With r2SCAN in VASP 6.6.1, the Young's modulus, transverse speed of sound and maximum zone-centre phonon frequency without LO shift were calculated for 15 elemental crystals. The results are listed in the table.

| crystal | structure | Young's modulus (GPa) | transverse speed of sound (km/s) | max. phonon at Γ, no LO shift (cm⁻¹) |
|---|---|---|---|---|
| Pb | hcp | 31 | 1.0 | 57 |
| Pb | diamond | 26 | 1.1 | 112 |
| Te | P3_121 | 28 | 1.4 | 142 |
| Sn | Cmcm | 52 | 2.0 | 205 |
| Sn | P6_3/mmc | 64 | 2.1 | 195 |
| Cu | hcp | 152 | 2.5 | 255 |
| Cu | R-3m | 155 | 2.5 | 233 |
| Ir | hcp | 410 | 2.6 | 199 |
| Ir | R-3m | 476 | 2.9 | 191 |
| Re | hcp | 469 | 2.9 | 114 |
| Co | hcp | 213 | 2.9 | 120 |
| Ge | P4_32_12 | 128 | 3.1 | 288 |
| Co | Fd-3m | 234 | 3.2 | 447 |
| Rh | R-3m | 334 | 3.2 | 229 |
| C | Ia-3 | 1110 | 12.2 | 1360 |

On the whole, the transverse speed of sound is higher in crystals whose Young's modulus is higher. The trend is not without exceptions. One exception is Ir (hcp) compared with Ge: Ir (hcp) has the higher Young's modulus of the two (410 GPa against 128 GPa), yet its transverse speed of sound is lower (2.6 km/s against 3.1 km/s).

Ir (R-3m) and Co (Fd-3m) also go against the tendency. Ir (R-3m) has the higher Young's modulus (476 GPa against 234 GPa). Yet its transverse speed of sound is lower than that of Co (Fd-3m): 2.9 km/s against 3.2 km/s. Of all entries, the Young's modulus of C is highest (1110 GPa). That of Pb (diamond) is lowest (26 GPa).